Here 9 crystals of three elements appear with their volume per atom, refractive index at 589 nm and band gap, each computed with BEEF-vdW using VASP 6.6.1.

| crystal | structure | volume per atom (Å³) | refractive index at 589 nm | band gap (eV) |
|---|---|---|---|---|
| AgAuBi8 | C222 | 31.99 | 2.607 | 0.000 |
| Ag4TeSe5 | I4/m | 23.22 | 2.903 | 0.000 |
| Au4TeSe5 | I4/m | 22.61 | 2.048 | 0.000 |
| Cu4TeSe5 | I4/m | 19.66 | 2.512 | 0.000 |
| ScAgO2 | R-3m | 14.40 | 2.608 | 2.156 |
| CdCN2 | R-3m | 13.99 | 2.269 | 2.335 |
| Sc2Ge2O7 | C2/m | 12.97 | 2.014 | 4.261 |
| SrGeO3 | cubic perovskite | 11.56 | 2.099 | 0.000 |
| SrSiO3 | cubic perovskite | 10.14 | 2.015 | 2.542 |

Sc2Ge2O7 shows the lowest refractive index at 589 nm, 2.014, and Ag4TeSe5 the highest, 2.903. Crystals with a larger volume per atom mostly have a higher refractive index at 589 nm as well. Au4TeSe5 breaks the pattern relative to ScAgO2. Its volume per atom is larger (22.61 Å³ against 14.40 Å³), and still its refractive index at 589 nm is lower (2.048 against 2.608).